## Table of volume per atom and density of states near the Fermi level for crystals of space group P3m1

This table holds 10 crystals of space group P3m1. Each row gives the volume per atom and density of states near the Fermi level, calculated with r2SCAN in VASP 6.6.1.

| crystal | volume per atom (Å³) | DOS within 0.2 eV of the Fermi level (states/eV per atom) |
|---|---|---|
| AlIn2Bi3 | 36.395 | 0.04 |
| Si2Ge5Sn | 23.478 | 0.06 |
| InCuAg2 | 17.511 | 0.27 |
| GaIn2Te2Se | 27.155 | 0.36 |
| CuAgAuSn | 19.687 | 0.37 |
| CuAgSn2 | 20.815 | 0.42 |
| ZrMo2CN2 | 10.923 | 0.48 |
| RuW3N4 | 11.645 | 0.59 |
| Ti2Cu3Ag | 14.363 | 0.83 |
| HfTaC | 14.890 | 0.85 |

AlIn2Bi3 has the largest volume per atom in the table, at 36.395 Å³. ZrMo2CN2 has the smallest, at 10.923 Å³. The volume per atom and the density of states near the Fermi level tend to move in opposite directions. A larger volume per atom usually goes with a lower density of states near the Fermi level.

ZrMo2CN2 has a volume per atom of 10.923 Å³ and a density of states near the Fermi level of 0.48 states/eV per atom. HfTaC has a larger volume per atom, 14.890 Å³. Its density of states near the Fermi level, 0.85 states/eV per atom, is nonetheless higher. This pair goes against the trend. CuAgSn2 and InCuAg2 also break the trend. CuAgSn2 has the larger volume per atom, 20.815 Å³ against 17.511 Å³. Yet its density of states near the Fermi level is higher than that of InCuAg2, 0.42 states/eV per atom against 0.27 states/eV per atom. The mean volume per atom is 27.020 Å³ for the 3 crystals that contain indium and 16.543 Å³ for all others.